**Crystals of 5 elements compared by elastic constant C11, formation energy and transverse speed of sound**

This table covers 14 crystals of 5 elements. Its columns give the elastic constant C11, formation energy and transverse speed of sound, computed with SevenNet-l3i5+D3(BJ) using SevenNet 0.13.0.

```json
[
  {"crystal": "LaYScAlO6 (R3)", "C11 (GPa)": 280, "formation energy (eV/atom)": -3.363, "transverse speed of sound (km/s)": 3.5},
  {"crystal": "BaNaHfNbO6 (F-43m)", "C11 (GPa)": 353, "formation energy (eV/atom)": -2.950, "transverse speed of sound (km/s)": 3.9},
  {"crystal": "Sr3TaGa3Si2O14 (P321)", "C11 (GPa)": 147, "formation energy (eV/atom)": -2.744, "transverse speed of sound (km/s)": 3.0},
  {"crystal": "KLiTaNbO6 (R3)", "C11 (GPa)": 198, "formation energy (eV/atom)": -2.567, "transverse speed of sound (km/s)": 2.5},
  {"crystal": "Y2AlGa3In2O12 (R3)", "C11 (GPa)": 297, "formation energy (eV/atom)": -2.330, "transverse speed of sound (km/s)": 3.4},
  {"crystal": "BaGaBCl2O3 (P6_3/m)", "C11 (GPa)": 143, "formation energy (eV/atom)": -2.258, "transverse speed of sound (km/s)": 2.1},
  {"crystal": "LiTaNbAgO6 (R3)", "C11 (GPa)": 201, "formation energy (eV/atom)": -2.209, "transverse speed of sound (km/s)": 1.9},
  {"crystal": "NbInSiGeO8 (I-4m2)", "C11 (GPa)": 341, "formation energy (eV/atom)": -2.143, "transverse speed of sound (km/s)": 3.7},
  {"crystal": "NaLiNbSbO6 (R3)", "C11 (GPa)": 253, "formation energy (eV/atom)": -2.087, "transverse speed of sound (km/s)": 4.0},
  {"crystal": "KLiNbSbO6 (R3)", "C11 (GPa)": 223, "formation energy (eV/atom)": -2.048, "transverse speed of sound (km/s)": 4.0},
  {"crystal": "LiNbAgSbO6 (R3)", "C11 (GPa)": 252, "formation energy (eV/atom)": -1.736, "transverse speed of sound (km/s)": 3.4},
  {"crystal": "Sr2Ca2BiSbO (I4mm)", "C11 (GPa)": 81, "formation energy (eV/atom)": -1.672, "transverse speed of sound (km/s)": 2.0},
  {"crystal": "Na2InH4O4F (P4/nmm)", "C11 (GPa)": 51, "formation energy (eV/atom)": -1.496, "transverse speed of sound (km/s)": 2.1},
  {"crystal": "Na2InH4BrO4 (P4/nmm)", "C11 (GPa)": 43, "formation energy (eV/atom)": -1.380, "transverse speed of sound (km/s)": 2.0}
]
```

In the table, BaNaHfNbO6 has the highest elastic constant C11. That value is 353 GPa. At the other end sits Na2InH4BrO4, with 43 GPa. The transverse speed of sound and the elastic constant C11 tend to move together. A higher transverse speed of sound usually comes with a higher elastic constant C11. There can be exceptions.

Compare KLiNbSbO6 with Y2AlGa3In2O12. The transverse speed of sound is 4.0 km/s for KLiNbSbO6 and 3.4 km/s for Y2AlGa3In2O12. The elastic constant C11 is 223 GPa for KLiNbSbO6 and 297 GPa for Y2AlGa3In2O12. So here the trend breaks, since the elastic constant C11 of KLiNbSbO6 is lower. 7 of the crystals contain niobium. Their average elastic constant C11 comes to 260 GPa. The other crystals average 149 GPa.